# Survey of maximum atomic spin moment and density of states near the Fermi level across crystals of space group P-6m2

Calculations with vdW-DF-C09 in SIESTA give the maximum atomic spin moment and density of states near the Fermi level of 6 crystals of space group P-6m2. The table collects the results. The geometries were not relaxed with the same method. They had been relaxed with PBEsol in advance. One column differs in kind. The mean atomic mass follows from the formula and is not a calculated result.

| crystal | max. spin moment of an atom (μB) | DOS within 0.2 eV of the Fermi level (states/eV per atom) | mean atomic mass (u) |
|---|---|---|---|
| NiAgIr6 | 0.2 | 1.92 | 165 |
| NiAgRh6 | 0.8 | 1.76 | 98 |
| CoCu2Ag | 1.6 | 0.70 | 73 |
| VPd4Ge | 1.6 | 0.96 | 92 |
| Co6NiAg | 1.7 | 0.85 | 65 |
| Fe6NiAg | 1.7 | 1.50 | 63 |

On the whole, the mean atomic mass is lower where the maximum atomic spin moment is larger. This is a tendency, not a law.